### Lattice parameter c and minimum direct gap of crystals of space group Pbcn

The table below lists the lattice parameter c and minimum direct gap of 9 crystals of space group Pbcn, calculated with r2SCAN in the unnamed plane-wave code.

| crystal | c (Å) | minimum direct gap (eV) |
|---|---|---|
| TaAlO4 | 4.76 | 3.961 |
| MgH2 | 4.90 | 4.427 |
| LaSbO4 | 5.13 | 3.852 |
| BiPO4 | 5.21 | 3.867 |
| BiVO4 | 5.31 | 2.860 |
| In2O3 | 5.61 | 1.584 |
| ZnTe2O5 | 6.00 | 2.717 |
| ZnSe2O5 | 6.05 | 3.514 |
| ZnS2O5 | 6.14 | 3.840 |

The minimum direct gap ranges from 1.584 eV for In2O3 to 4.427 eV for MgH2. As a rule, the lattice parameter c tends to be smaller where the minimum direct gap is larger. An example that does not fit is ZnS2O5, whose minimum direct gap (3.840 eV) is larger than that of In2O3 (1.584 eV), although its lattice parameter c (6.14 Å) is larger than that of In2O3 (5.61 Å).